Calculated band gaps for crystals of space group R3m that contain tin

Calculated with AM05 in VASP 6.6.1: band gaps for 10 crystals of space group R3m that contain tin. The input structures are PBEsol relaxed structures. Mean atomic mass is not a calculated result. It follows from the formula.

| crystal | mean atomic mass (u) | band gap (eV) |
|---|---|---|
| GeSnTeSe | 99 | 0.232 |
| CuAgPdSn | 99 | 0.000 |
| CoCuAgSn | 87 | 0.000 |
| NiCuAgSn | 87 | 0.000 |
| Ge9Sn | 77 | 0.000 |
| CdSnP2 | 73 | 0.000 |
| TiSnPb2O6 | 68 | 2.565 |
| SiSnC2 | 43 | 0.906 |
| Si4GeSn3C8 | 40 | 0.872 |
| Si4Ge3SnC8 | 34 | 1.209 |

Mean band gap: 0.000 eV for the 3 crystals that contain copper, 0.826 eV for the others. Band gap tends to be smaller where mean atomic mass is higher. One exception: the mean atomic mass of GeSnTeSe is higher than that of Ge9Sn, 99 u against 77 u, yet its band gap, 0.232 eV, is larger than 0.000 eV. Likewise, TiSnPb2O6 has a higher mean atomic mass than Si4GeSn3C8 (68 u vs. 40 u) but a larger band gap (2.565 eV vs. 0.872 eV).